Crystals that contain sulfur: volumes per atom

The table below lists the calculated volumes per atom of 8 crystals that contain sulfur, obtained with PBE in VASP. The mean atomic mass is not a calculated result: it follows directly from the formula.

| crystal | structure | mean atomic mass (u) | volume per atom (Å³) |
|---|---|---|---|
| Pb2TeS | Pm | 143.51 | 33.2 |
| Hg5Se3S2 | I-4m2 | 130.40 | 29.3 |
| Al4Te2SeS | Pm | 59.27 | 29.1 |
| SnPb2Se2S | P3m1 | 120.52 | 28.4 |
| Zn4TeSe2S | Pmm2 | 72.39 | 24.0 |
| Sm3MnAlS7 | P6_3 | 63.12 | 21.6 |
| ZnCr4CdS8 | F-43m | 45.88 | 18.8 |
| NiAs2S6 | P-31m | 44.54 | 18.5 |

Mean atomic mass and volume per atom tend to move together here, a higher mean atomic mass mostly coming with a larger volume per atom. Against the tendency, Zn4TeSe2S combines a higher mean atomic mass than Al4Te2SeS (72.39 u against 59.27 u) with a volume per atom that is smaller (24.0 Å³ against 29.1 Å³). Averaged over the 3 crystals that contain tellurium, the volume per atom comes to 28.8 Å³, compared with 23.3 Å³ for the rest.